Computed change in volume per atom, density of states near the Fermi level, substitution energy and distance to the site's neighbours for bromine-doped crystals

Listed are 7 bromine-doped crystals with their change in volume per atom, density of states near the Fermi level, substitution energy and distance to the site's neighbours, each calculated with PBEsol in Quantum ESPRESSO.

```
crystal   crystal structure                      defect  change in volume (%)  DOS within 0.4 eV of the Fermi level (states/eV per atom)  substitution energy (eV)  mean distance to neighbours (Å)
CdO               rock salt  Br-doped, cell of 32 atoms                 5.207                                                        0.0                     2.485                             2.62
TaInS2                P-6m2  Br-doped, cell of 36 atoms                 1.523                                                        0.3                     0.633                             2.61
PdSbSe                P2_13  Br-doped, cell of 24 atoms                 1.175                                                        0.4                     0.283                             2.73
TiWCS                 P-6m2  Br-doped, cell of 32 atoms                 1.765                                                        0.4                     1.839                             2.75
InMo6Se8                R-3  Br-doped, cell of 30 atoms                 0.783                                                        0.5                    -0.221                             2.55
PdSe2                  Pa-3  Br-doped, cell of 24 atoms                 0.389                                                        0.5                     0.164                             2.74
RuO2               P4_2/mnm  Br-doped, cell of 24 atoms                 5.478                                                        0.6                     3.801                             2.29
```

No crystal in the table exceeds the substitution energy of Br-doped RuO2 (3.801 eV), and none falls below that of Br-doped InMo6Se8 (-0.221 eV). As a tendency, crystals whose substitution energy is higher also have a larger change in volume per atom. An exception is Br-doped PdSe2: its substitution energy is higher than that of Br-doped InMo6Se8 (0.164 eV against -0.221 eV), yet its change in volume per atom is smaller (0.389 % against 0.783 %).